This table collects calculated maximum atomic spin moment and maximum gap near the Fermi level for 7 point defects in crystals that contain cadmium, obtained with r2SCAN+D3(BJ) in VASP.

```
crystal	crystal structure	defect	max. spin moment of an atom (μB)	max. gap near the Fermi level (eV)
CdH2O2	P-3m1	Cd vacancy, cell of 29 atoms	0.3	2.259
ZnCd2Cl6	P-3m1	25% Ga	0.4	2.227
Zn3CdCl8	R-3m	Cl vacancy (next to 1 Cd and 2 Zn), cell of 23 atoms	0.3	1.936
Cd2I3Cl	R-3m	Cd vacancy (next to 2 Cl and 4 I), cell of 23 atoms	0.3	1.900
ZnCdH4O4	P2/m	Cu-doped, cell of 40 atoms	0.7	1.844
CdCl2	R-3m	Cl interstitial, cell of 49 atoms	0.4	1.794
CdPSe3	R-3	12.5% S	0.2	0.542
```

The maximum gap near the Fermi level ranges from 0.542 eV for CdPSe3 with 12.5% S to 2.259 eV for the Cd vacancy in CdH2O2. Comparing the maximum gap near the Fermi level with the maximum atomic spin moment across the table reveals no clear pattern.